Volume per atom and formation energy across crystals of space group P-3m1

Tabulated are calculated volume per atom and formation energy (PW91, SIESTA) for 6 crystals of space group P-3m1.

| crystal | volume per atom (Å³) | formation energy (eV/atom) |
|---|---|---|
| Mg3Bi2 | 29.1 | −0.2373 |
| Mg3Sb2 | 26.9 | −0.3950 |
| Hf4Mo2CN5 | 11.4 | −1.1755 |
| Cs2ZrF6 | 19.6 | −3.7348 |
| Mg3P2 | 20.1 | −0.6878 |
| Mg3As2 | 22.0 | −0.6616 |

Where the formation energy is higher, the volume per atom is usually larger too. Hf4Mo2CN5 and Cs2ZrF6 run against this trend. The formation energy of Hf4Mo2CN5 is higher (−1.1755 eV/atom against −3.7348 eV/atom), but its volume per atom is smaller (11.4 Å³ against 19.6 Å³). The volume per atom is largest for Mg3Bi2, at 29.1 Å³, and smallest for Hf4Mo2CN5, at 11.4 Å³.